## Table of substitution energy and change in volume per atom for point defects in crystals that contain magnesium

The table lists the substitution energy and change in volume per atom of 18 point defects in crystals that contain magnesium, all calculated with r2SCAN in the unnamed plane-wave code.

```json
[
  {"crystal": "MgZn3Te4", "crystal structure": "Pmm2", "defect": "Sb-doped, cell of 32 atoms", "substitution energy (eV)": 2.9, "change in volume (%)": 2.909},
  {"crystal": "MgB2", "crystal structure": "P6/mmm", "defect": "Ga-doped, cell of 72 atoms", "substitution energy (eV)": 2.1, "change in volume (%)": 2.078},
  {"crystal": "MgVO3", "crystal structure": "Cmcm", "defect": "S-doped, cell of 40 atoms", "substitution energy (eV)": 3.5, "change in volume (%)": 2.022},
  {"crystal": "MgZnO2", "crystal structure": "R-3m", "defect": "Ga-doped, cell of 32 atoms", "substitution energy (eV)": 1.4, "change in volume (%)": 1.552},
  {"crystal": "Mg2GeO4", "crystal structure": "spinel", "defect": "Sn-doped, cell of 56 atoms", "substitution energy (eV)": 0.7, "change in volume (%)": 1.547},
  {"crystal": "MgIn7", "crystal structure": "Fm-3m", "defect": "Ca-doped, cell of 32 atoms", "substitution energy (eV)": -1.3, "change in volume (%)": 0.891},
  {"crystal": "MgInAg2F7", "crystal structure": "Imma", "defect": "Tl-doped, cell of 44 atoms", "substitution energy (eV)": 3.3, "change in volume (%)": 0.742},
  {"crystal": "BaMgF4", "crystal structure": "Cmc2_1", "defect": "Zn-doped, cell of 24 atoms", "substitution energy (eV)": 3.7, "change in volume (%)": 0.642},
  {"crystal": "Mg2SnSe3", "crystal structure": "Immm", "defect": "Bi-doped, cell of 30 atoms", "substitution energy (eV)": 1.3, "change in volume (%)": 0.601},
  {"crystal": "MgZn3O4", "crystal structure": "Cm", "defect": "Mn-doped, −2.4% biaxial strain in the (11-20) plane, cell of 32 atoms", "substitution energy (eV)": -0.4, "change in volume (%)": 0.595},
  {"crystal": "Mg3Zn2CdO6", "crystal structure": "P31m", "defect": "Ga-doped, cell of 36 atoms", "substitution energy (eV)": -0.2, "change in volume (%)": 0.518},
  {"crystal": "MgCu2GeTe4", "crystal structure": "I-42m", "defect": "Pd-doped, cell of 32 atoms", "substitution energy (eV)": 0.3, "change in volume (%)": 0.504},
  {"crystal": "KMgP", "crystal structure": "Cmme", "defect": "Ba-doped, −4.5% biaxial strain in the (110) plane, cell of 24 atoms", "substitution energy (eV)": 0.6, "change in volume (%)": 0.325},
  {"crystal": "Mg3ZnO4", "crystal structure": "Pm-3m", "defect": "Cu-doped, cell of 32 atoms", "substitution energy (eV)": 5.0, "change in volume (%)": 0.154},
  {"crystal": "Mg2TaN3", "crystal structure": "C2/m", "defect": "Mo-doped, cell of 36 atoms", "substitution energy (eV)": 3.1, "change in volume (%)": -0.047},
  {"crystal": "MgGeP2", "crystal structure": "I-42d", "defect": "Ag-doped, cell of 40 atoms", "substitution energy (eV)": 2.2, "change in volume (%)": -0.463},
  {"crystal": "MgTe", "crystal structure": "R3m", "defect": "As-doped, cell of 42 atoms", "substitution energy (eV)": 2.2, "change in volume (%)": -0.761},
  {"crystal": "LiMg7", "crystal structure": "P-6m2", "defect": "Zn-doped, +0.5% biaxial strain in the (0001) plane, cell of 24 atoms", "substitution energy (eV)": 0.1, "change in volume (%)": -1.108}
]
```

The change in volume per atom does not follow the substitution energy in any clear way within this set. The largest change in volume per atom belongs to Sb-doped MgZn3Te4 (2.909 %), the smallest change in volume per atom to Zn-doped LiMg7 (-1.108 %).